I ran HSE06@PBE calculations in GPAW on 11 nitrogen vacancies, and the table below collects their maximum atomic spin moment and maximum gap near the Fermi level. Before these calculations, all structures were relaxed with PBE.

| crystal | crystal structure | defect | max. spin moment of an atom (μB) | max. gap near the Fermi level (eV) |
|---|---|---|---|---|
| AgNO3 | R3c | N vacancy, cell of 39 atoms | 0.23 | 2.159 |
| Si3N4 | P31c | N vacancy (site 1 of 4), cell of 27 atoms | 0.21 | 1.911 |
| Si3Ge3N8 | R3 | N vacancy (next to 1 Ge and 2 Si), cell of 27 atoms | 0.20 | 1.526 |
| Si2N2O | Cmc2_1 | N vacancy, cell of 29 atoms | 0.18 | 2.161 |
| Si5GeN8 | I-4 | N vacancy (next to 1 Ge and 2 Si), cell of 27 atoms | 0.17 | 1.709 |
| Si4SN4O | Cm | N vacancy (site 2 of 2), cell of 29 atoms | 0.17 | 1.768 |
| BN | wurtzite | N vacancy, cell of 47 atoms | 0.15 | 3.635 |
| Zn2SiGeN4 | Pc | N vacancy (site 2 of 4), cell of 31 atoms | 0.14 | 1.806 |
| Al5GaN6 | P31m | N vacancy (site 3 of 3), cell of 35 atoms | 0.13 | 2.935 |
| AlN | wurtzite | N vacancy, cell of 47 atoms | 0.11 | 3.120 |
| AlGaB4N6 | P3m1 | N vacancy (site 3 of 6), cell of 47 atoms | 0.08 | 1.581 |

Of all entries, the N vacancy in BN shows the largest maximum gap near the Fermi level, 3.635 eV. At the other end is the N vacancy in Si3Ge3N8, with 1.526 eV. I find no clear link between the maximum atomic spin moment and the maximum gap near the Fermi level for these crystals. The 6 crystals that contain silicon have a mean maximum gap near the Fermi level of 1.814 eV. The others average 2.686 eV.